## Crystals of space group P-4m2 compared by mean nearest-neighbour distance, elastic constant C13 and elastic constant C11

The following table gives mean nearest-neighbour distance, elastic constant C13 and elastic constant C11 for each of 11 crystals of space group P-4m2, as calculated at the SevenNet-l3i5 level in SevenNet.

| crystal | mean nearest-neighbour distance (Å) | C13 (GPa) | C11 (GPa) |
|---|---|---|---|
| GaTlSb2 | 2.77 | 30.02 | 53.67 |
| Gd2O3 | 2.32 | 59.24 | 187.20 |
| MnFeCo3Ni3 | 2.47 | 164.12 | 259.37 |
| In3AgAs2Se2 | 2.67 | 39.65 | 77.55 |
| GaInN2 | 2.04 | 123.08 | 258.45 |
| Si14GeSn | 2.39 | 59.47 | 142.38 |
| NbCo3Cu3Ru | 2.57 | 174.69 | 252.10 |
| Zn2TeSe | 2.56 | 43.83 | 84.39 |
| AlTlSb2 | 2.77 | 30.25 | 55.61 |
| NiPd2SiGe2 | 2.52 | 141.24 | 162.24 |
| Fe3Ni3Pt2 | 2.58 | 152.15 | 213.04 |

When the crystals are compared pairwise, the one with the higher elastic constant C11 mostly has the smaller mean nearest-neighbour distance. An exception is found in NbCo3Cu3Ru and Si14GeSn. The elastic constant C11 is 252.10 GPa for NbCo3Cu3Ru and 142.38 GPa for Si14GeSn, so NbCo3Cu3Ru has the higher elastic constant C11, while its mean nearest-neighbour distance, 2.57 Å, is larger than that of Si14GeSn, 2.39 Å.

Calculations of this kind do not show whether all of these crystals can be made, and some of them exist only on paper.